# Ionisation energy and minimum direct gap of films that contain gallium from calculation

For this numerical experiment the ionisation energy and minimum direct gap of 8 films that contain gallium were calculated with PBEsol+D3, using SIESTA 5.4.2, and the results are collected in the following table. The geometries entering the calculations had been obtained earlier by relaxation with PBE.

| crystal | crystal structure | film | ionisation energy (eV) | minimum direct gap (eV) |
|---|---|---|---|---|
| GaAlSb2(11-20) | R3m | 13.2 Å | 4.6 | 0.798 |
| AlGa4Sb5(11-20) | R3m | 8.8 Å | 4.5 | 0.983 |
| AlGa2SbAs2(010) | Cm | 8.4 Å | 4.9 | 1.123 |
| AlGa2AsP2(11-20) | P3m1 | 7.9 Å | 5.3 | 1.490 |
| AlGa5N6(10-10) | P31m | 14.4 Å | 5.9 | 1.988 |
| AlGaO3(11-20) | R3c | 7.4 Å | 7.1 | 2.088 |
| Ga2InP3(110) | Cmc2_1 | 3.9 Å | 5.6 | 2.287 |
| CsGaS2(001) | C2/c | 13.8 Å | 5.0 | 2.746 |

At the upper end of the minimum direct gap values stands CsGaS2(001) with 2.746 eV, and at the lower end stands GaAlSb2(11-20) with 0.798 eV. A general tendency emerges from the data, in that a larger minimum direct gap is usually found in crystals with a higher ionisation energy. One pair that departs from this trend is AlGa5N6(10-10) and CsGaS2(001). Although the ionisation energy of AlGa5N6(10-10) is higher (5.9 eV compared with 5.0 eV), its minimum direct gap of 1.988 eV is smaller than the 2.746 eV found for CsGaS2(001). Averaged over the 3 crystals that contain antimony, the minimum direct gap comes to 0.968 eV, compared with 2.120 eV for the others.